## Crystals that contain cobalt compared by maximum instantaneous d-shell moment and Sommerfeld coefficient

The table lists the maximum instantaneous d-shell moment and Sommerfeld coefficient of 11 crystals that contain cobalt, calculated with PBEsol+DMFT in w2dynamics. The geometries were taken from earlier relaxations with r2SCAN. The DMFT results are for the paramagnetic state at 600 K.

| crystal | structure | max. instantaneous moment of a d shell (μB) | Sommerfeld coefficient γ (mJ/(K²·mol of atoms)) |
|---|---|---|---|
| VCo2Si2 | I4/mmm | 2.085 | 2.603 |
| TiCoGe | P-62m | 1.614 | 2.841 |
| Co2B | Fddd | 1.498 | 8.558 |
| Co2B | Pnma | 1.495 | 6.097 |
| ZrCoBC | P4/nmm | 1.413 | 0.689 |
| In8CoCuPd2 | I4/mmm | 1.405 | 1.476 |
| Al5Co2NiIr2 | P2/m | 1.341 | 1.142 |
| CoSi | Pnma | 1.337 | 2.334 |
| CoNiPd2Si4 | Pm | 1.329 | 0.705 |
| Al3Co2Ag | P4/mmm | 1.317 | 1.760 |
| Al3Co | P6_3/mmc | 1.310 | 0.473 |

VCo2Si2 has the largest maximum instantaneous d-shell moment (2.085 μB) and Al3Co the smallest (1.310 μB). A larger Sommerfeld coefficient usually goes together with a larger maximum instantaneous d-shell moment in this table. The trend is broken by Al3Co2Ag and ZrCoBC. With 1.760 mJ/(K²·mol of atoms), Al3Co2Ag has a larger Sommerfeld coefficient than ZrCoBC with 0.689 mJ/(K²·mol of atoms), but the maximum instantaneous d-shell moment of Al3Co2Ag (1.317 μB) is smaller than that of ZrCoBC (1.413 μB). Of the crystals in the table, 3 contain aluminium. Their mean maximum instantaneous d-shell moment is 1.323 μB, while that of the others is 1.522 μB.